Calculation setup: r2SCAN, code VASP 6.6.1. The table gives formation energy and mean nearest-neighbour distance for 16 crystals that contain scandium. The mean atomic mass is not a calculated result. It follows directly from the formula.

| crystal | structure | formation energy (eV/atom) | mean nearest-neighbour distance (Å) | mean atomic mass (u) |
|---|---|---|---|---|
| Sc2GaB3Sb6 | P3m1 | 0.1865 | 2.43 | 77 |
| Sc3GaH12 | R-3m | -0.1120 | 1.85 | 14 |
| ScGaIn2N4 | I-4m2 | -0.5025 | 2.18 | 50 |
| ScBN2 | P3m1 | -0.8443 | 1.69 | 21 |
| NaSc2AgTe3Se | P4/mmm | -1.0821 | 2.93 | 85 |
| ScCuS2 | R-3m | -1.4125 | 2.24 | 43 |
| Sc3AlInN5 | R3m | -1.5352 | 2.21 | 35 |
| YSc2InN4 | Cmmm | -1.5368 | 2.31 | 44 |
| Sc2CdS4 | I-4 | -1.5609 | 2.46 | 47 |
| Y3Sc2GaN6 | P2/m | -1.6406 | 2.25 | 43 |
| YSc3InN5 | Imm2 | -1.6794 | 2.28 | 41 |
| Sc6AlGaN8 | C2 | -1.8042 | 2.18 | 30 |
| YSc6InN8 | C2/m | -1.8644 | 2.25 | 37 |
| Sc7InN8 | Cmmm | -1.9186 | 2.24 | 34 |
| Sc2AlBiO6 | R3 | -3.0345 | 2.00 | 42 |
| LaY2Sc3O9 | Cm | -3.7656 | 2.14 | 40 |

The largest mean nearest-neighbour distance in the table belongs to NaSc2AgTe3Se (2.93 Å), the smallest to ScBN2 (1.69 Å). There is a positive tendency between mean nearest-neighbour distance and mean atomic mass. Where the mean nearest-neighbour distance is larger, the mean atomic mass is mostly higher too.

YSc3InN5 and ScGaIn2N4 do not fit the tendency. The mean nearest-neighbour distance of YSc3InN5 is larger (2.28 Å against 2.18 Å), while its mean atomic mass is lower (41 u against 50 u). A further exception is Sc7InN8 against Sc2AlBiO6. Sc7InN8 has 2.24 Å for mean nearest-neighbour distance and Sc2AlBiO6 has 2.00 Å, so Sc7InN8 has the larger mean nearest-neighbour distance, while the mean atomic mass of Sc7InN8 (34 u) is lower than that of Sc2AlBiO6 (42 u). With mean nearest-neighbour distance at 2.43 Å and 2.46 Å, Sc2GaB3Sb6 and Sc2CdS4 are almost equal there, yet their mean atomic mass differs: 77 u against 47 u.

Keep in mind that a calculation like this says nothing about whether each crystal can actually be made, and some are purely hypothetical.